### Calculated densities of states near the Fermi level of crystals that contain indium

The following table contains calculated values of the densities of states near the Fermi level for 15 crystals that contain indium. The calculations were performed in SIESTA with PBEsol. The calculations were performed on structures that had been relaxed beforehand with LDA. The values of mean atomic mass were taken from the formulas and are not outputs of the calculations.

| crystal | structure | DOS within 0.2 eV of the Fermi level (states/eV per atom) | mean atomic mass (u) |
|---|---|---|---|
| TiIn2CoO6 | P-6m2 | 0.340 | 43 |
| Lu3In2As5 | C2/m | 0.213 | 113 |
| TiCrIn2O6 | P-6m2 | 0.241 | 43 |
| InPt5Si | P4/mmm | 0.439 | 160 |
| InAu3 | Pmmn | 0.297 | 176 |
| Sc3InN | Pm-3m | 0.433 | 53 |
| TiIn2FeO6 | P-6m2 | 0.293 | 43 |
| InTlSe2 | I4/mcm | 0.293 | 119 |
| Ti2InN | P6_3/mmc | 0.549 | 56 |
| In4As3N | R3m | 0.096 | 87 |
| TiIn2NiO6 | P-6m2 | 0.147 | 43 |
| GaInSbAs | P3m1 | 0.093 | 95 |
| InSb | Pmmn | 0.382 | 118 |
| TiMnIn2O6 | P-6m2 | 0.328 | 43 |
| Lu3In2P5 | C2/m | 0.155 | 91 |

No clear relation between mean atomic mass and density of states near the Fermi level is apparent in this table. The 3 crystals that contain arsenic have a mean density of states near the Fermi level of 0.134 states/eV per atom, compared with 0.325 states/eV per atom for the remaining crystals.